**Table of transverse speed of sound and volume per atom for crystals that contain copper**

For 12 crystals that contain copper we computed the transverse speed of sound and volume per atom at the SevenNet-l3i5 level in SevenNet 0.13.0. The results are given in the following table. The mean atomic mass needs no calculation of this kind, since the formula fixes it.

| crystal | structure | transverse speed of sound (km/s) | volume per atom (Å³) | mean atomic mass (u) |
|---|---|---|---|---|
| Cu2Ir2W3Mo | Pm | 1.99 | 14.692 | 144.9 |
| CuAu3Sn4 | C2/m | 1.23 | 22.707 | 141.2 |
| AlInCu2Te4 | I-4 | 1.87 | 29.550 | 97.4 |
| Ni2CuSn3 | R-3c | 1.54 | 17.894 | 89.5 |
| Al3CuIr | P3m1 | 2.53 | 15.445 | 67.3 |
| YCu2SiGe | I4mm | 2.70 | 16.406 | 63.3 |
| Al4Co2NiCuRu4 | C2/m | 2.79 | 12.721 | 62.7 |
| Cu3Si2GeP6 | C2 | 2.69 | 18.354 | 42.1 |
| AlGa3Cu4O8 | C2/m | 3.17 | 11.062 | 38.6 |
| Al5NiCu | Cm | 2.89 | 14.499 | 36.7 |
| AlGaCu2O4 | P2/c | 3.35 | 10.764 | 36.0 |
| MgCoCu2O4 | Cm | 1.96 | 11.959 | 34.3 |

On the whole, the transverse speed of sound goes down as the volume per atom goes up: where the volume per atom is larger, the transverse speed of sound is mostly lower. The trend does not hold for YCu2SiGe and MgCoCu2O4. The volume per atom is 16.406 Å³ for YCu2SiGe and 11.959 Å³ for MgCoCu2O4, while the transverse speed of sound is 2.70 km/s for YCu2SiGe, which is higher than the 1.96 km/s of MgCoCu2O4. For Cu2Ir2W3Mo the volume per atom is 14.692 Å³ and for Al5NiCu it is 14.499 Å³, which is nearly the same. The transverse speeds of sound differ clearly, though, at 1.99 km/s and 2.89 km/s.